**Calculated band gap, lattice parameter c and volume per atom of crystals of space group P4/mmm that contain sulfur**

For this exercise we take 13 crystals of space group P4/mmm that contain sulfur and tabulate their band gap, lattice parameter c and volume per atom, values that were calculated with AM05 using VASP 6.6.1. Only the mean atomic mass does not stem from the calculations, since the formula already determines it.

```
crystal    band gap (eV)  c (Å)  volume per atom (Å³)  mean atomic mass (u)
HfSnSO2            0.664   5.12                16.870                  72.3
NaLiSc2S4          0.000   5.09                17.873                  31.0
Pb2SeS             0.183   6.03                27.366                 131.4
NaBiS2             0.000   5.51                22.576                  74.0
Ga2TeS             0.000   5.54                21.266                  74.8
HfPbSO2            1.373   5.11                17.064                  89.9
HfGeSO2            0.557   5.15                16.412                  63.0
SrMgS2             1.617   5.67                22.901                  44.0
Sn2SeS             0.000   5.87                25.214                  87.1
Ge2SeS             0.000   5.46                20.358                  64.1
InPbS2             0.000   5.80                24.164                  96.5
BaHfSO2            2.026   5.03                17.710                  76.0
Cd2SeS             0.000   5.55                21.236                  84.0
```

Of all the crystals in the table, Pb2SeS has the largest lattice parameter c, 6.03 Å, and BaHfSO2 the smallest, 5.03 Å. Broadly speaking, the crystals with a larger lattice parameter c are also those with a larger volume per atom, though the link is a tendency rather than a rule.

One exception is HfGeSO2 compared with NaLiSc2S4. Its lattice parameter c of 5.15 Å exceeds the 5.09 Å of NaLiSc2S4, while its volume per atom of 16.412 Å³ is smaller than the 17.873 Å³ of NaLiSc2S4. A second exception appears when HfSnSO2 is compared with BaHfSO2. HfSnSO2 has the larger lattice parameter c (5.12 Å against 5.03 Å), yet its volume per atom of 16.870 Å³ is smaller than the 17.710 Å³ found for BaHfSO2. The series HfGeSO2 5.15 Å, HfSnSO2 5.12 Å, HfPbSO2 5.11 Å replaces a single element by the next one down its group, and each step lowers the lattice parameter c. Taking the 4 crystals that contain oxygen as one group, we find a mean lattice parameter c of 5.10 Å, and for all other crystals 5.61 Å.